# Point defects in crystals that contain silver: density of states near the Fermi level and maximum atomic spin moment

This table covers 7 point defects in crystals that contain silver. It shows the density of states near the Fermi level and maximum atomic spin moment of each. The values were computed with PBEsol, using the unnamed code.

```
crystal     crystal structure                                                      defect  DOS within 0.4 eV of the Fermi level (states/eV per atom)  max. spin moment of an atom (μB)
Mn3AgN                  P-4m2                                  Mg-doped, cell of 30 atoms                                                        0.9                              2.51
TaCr3Ag2S8               R-3m  Ag-on-S antisite (next to 1 Ag and 3 Cr), cell of 28 atoms                                                        0.3                              2.76
Co3Ag3Sb2                P4mm                 Sb vacancy (13-fold site), cell of 31 atoms                                                        0.9                              1.64
CoCu2Ag                  P3m1                                                      25% Fe                                                        0.7                              2.81
CoCuAg                   P3m1                                  Fe-doped, cell of 27 atoms                                                        0.8                              2.84
CoAg                     R-3m                         Co-on-Ag antisite, cell of 32 atoms                                                        1.1                              1.79
NiAg2O2                  R-3m                                                     7.14% N                                                        0.5                              0.34
```

The Co-on-Ag antisite in CoAg has the highest density of states near the Fermi level in the table, at 1.1 states/eV per atom. The Ag-on-S antisite in TaCr3Ag2S8 has the lowest, at 0.3 states/eV per atom. In this table, the maximum atomic spin moment and the density of states near the Fermi level show no clear relation.